The following table gives the density of states near the Fermi level, Fermi velocity and mean nearest-neighbour distance of 16 crystals that contain ruthenium, as calculated with LDA in SIESTA.

```
crystal	structure	DOS within 0.2 eV of the Fermi level (states/eV per atom)	mean Fermi velocity (×10⁵ m/s)	mean nearest-neighbour distance (Å)
Ru2P	antifluorite	1.221	5.118	2.368
RuMo	R-3m	0.984	5.816	2.716
NiRu2	P-3m1	1.370	3.700	2.566
NiRu	P4/nmm	1.246	3.609	2.487
GaRu	CsCl type	0.885	4.837	2.577
RhRu	P3m1	1.024	4.827	2.621
NiRu3	Pmm2	0.976	3.654	2.555
NiRu2	Immm	0.930	3.935	2.566
CuRu3	P-6m2	0.697	5.330	2.586
NiRu	R-3m	1.278	3.797	2.535
CuRu3	Pmm2	1.161	2.991	2.562
IrRu3	Pmm2	0.772	6.070	2.630
LiSc2Ru	Heusler	0.648	4.198	2.763
ZrRu	CsCl type	0.310	6.507	2.784
IrRu	P4/nmm	0.856	6.619	2.656
TaRu2W	Pmmm	1.022	4.394	2.708
```

The mean nearest-neighbour distance ranged from 2.368 Å for Ru2P to 2.784 Å for ZrRu. A tendency was apparent for the mean nearest-neighbour distance to be smaller in crystals whose density of states near the Fermi level was higher. An exception to this tendency was RuMo: its density of states near the Fermi level was higher than that of CuRu3 (P-6m2) (0.984 states/eV per atom against 0.697 states/eV per atom), yet its mean nearest-neighbour distance was larger (2.716 Å against 2.586 Å).